### Band gaps of crystals that contain gallium

The table lists the band gaps of 6 crystals that contain gallium, calculated with PBE+D4 in VASP. The crystal structures come from an earlier relaxation with r2SCAN. We take the mean atomic mass from the chemical formula. No calculation is needed for it.

```
crystal          mean atomic mass (u)  band gap (eV)
AlGaAsP (Cm)                    50.65           1.49
AlGaIn4N6 (Cm)                  53.34           0.47
Ga3Sb2As (P3m1)                 87.94           0.00
AlGaSb4N6 (Cm)                  55.65           1.09
GaAg6Sb (Pmm2)                 104.84           0.00
Ga2HgS4 (Ama2)                  66.90           0.71
```

Crystals with a higher mean atomic mass mostly have a smaller band gap. Compare AlGaSb4N6 with AlGaIn4N6: the mean atomic mass is 55.65 u for AlGaSb4N6 and 53.34 u for AlGaIn4N6, while the band gap is 1.09 eV and 0.47 eV. So the crystal with the higher mean atomic mass here has the larger band gap. If we average over the 3 crystals that contain aluminium, we obtain a band gap of 1.02 eV. The remaining crystals give 0.24 eV.